### Point defects in crystals that contain strontium, calculated outward shift of the neighbours, maximum shift of a host atom and defect formation energy

I calculated the outward shift of the neighbours, maximum shift of a host atom and defect formation energy for 13 point defects in crystals that contain strontium with SevenNet-l3i5, using SevenNet 0.13.0, and list the results below.

| crystal | crystal structure | defect | mean outward shift of neighbours (Å) | max. shift of a host atom (Å) | defect formation energy (eV) |
|---|---|---|---|---|---|
| BaSrO2 | C2/m | Sr-on-Ba antisite, −3.6% biaxial strain in the (11-20) plane, cell of 36 atoms | -0.107 | 0.12 | -0.67 |
| SrCuSb | P6_3/mmc | Cu vacancy, cell of 23 atoms | -0.040 | 0.05 | 0.10 |
| SrHBr | P4/nmm | Br vacancy, cell of 23 atoms | 0.006 | 0.07 | 3.08 |
| SrCaTi2O6 | I-42m | Ca vacancy, cell of 39 atoms | 0.191 | 0.23 | 8.07 |
| Sr2TlAsI2 | P-6m2 | As-on-Tl antisite, +0.75% biaxial strain in the (0001) plane, cell of 24 atoms | 0.015 | 0.13 | 2.44 |
| Sr2H3I | P-3m1 | I vacancy, cell of 23 atoms | 0.004 | 0.05 | 2.80 |
| Sr2TiTaO6 | P4/mmm | O vacancy (next to 1 Ta and 1 Ti), cell of 29 atoms | -0.121 | 0.19 | 6.00 |
| BaSrIn2O5 | Cc | In vacancy (4-fold site), cell of 35 atoms | 0.530 | 1.26 | 6.43 |
| SrNi2As2 | I4/mmm | As vacancy, +1.2% biaxial strain in the (001) plane, cell of 24 atoms | 0.574 | 0.58 | 1.48 |
| Sr2TiRuO6 | I4/m | O vacancy (site 2 of 2), cell of 29 atoms | 0.062 | 0.19 | 3.70 |
| BaSrCd4As4 | P-3m1 | Ba-on-Cd antisite (site 1 of 2), cell of 30 atoms | 0.242 | 0.26 | -0.54 |
| SrBe3O4 | P-62c | O vacancy (5-fold site), cell of 47 atoms | -0.117 | 0.12 | 6.73 |
| Sr2PbO4 | Pbam | Pb-on-Sr antisite, cell of 28 atoms | 0.030 | 0.09 | 3.82 |

- Where the maximum shift of a host atom is larger, the outward shift of the neighbours tends to be larger too.
- The O vacancy in Sr2TiTaO6 goes against this. Its maximum shift of a host atom is larger than that of the Br vacancy in SrHBr (0.19 Å against 0.07 Å), yet its outward shift of the neighbours is smaller (-0.121 Å against 0.006 Å).
- Mean maximum shift of a host atom: 0.55 Å for the 3 crystals that contain barium, 0.17 Å for the rest.